Using PBEsol as implemented in the unnamed code, the estimated Vickers hardness and bulk modulus were calculated for 8 crystals of two elements. The results are shown below.

```
crystal  structure  estimated Vickers hardness (GPa)  bulk modulus (GPa)
GeC7         P-43m                              48.3              334.99
Si3N4        I-43d                              22.0              260.57
Ge3C5        P-43m                              27.6              221.35
InN       wurtzite                               8.1              135.74
Sn3N4         P31c                               6.6              118.62
AlP       wurtzite                               6.6               86.93
Si5Ge3       P-43m                               8.8               84.25
SiSn      wurtzite                               5.6               61.61
```

The highest bulk modulus in the table is that of GeC7, at 334.99 GPa. At the other end stands SiSn, with 61.61 GPa. Crystals with a higher bulk modulus mostly have a higher estimated Vickers hardness as well. Not every pair follows this. Although Sn3N4 has a higher bulk modulus than Si5Ge3 (118.62 GPa against 84.25 GPa), its estimated Vickers hardness is lower (6.6 GPa against 8.8 GPa).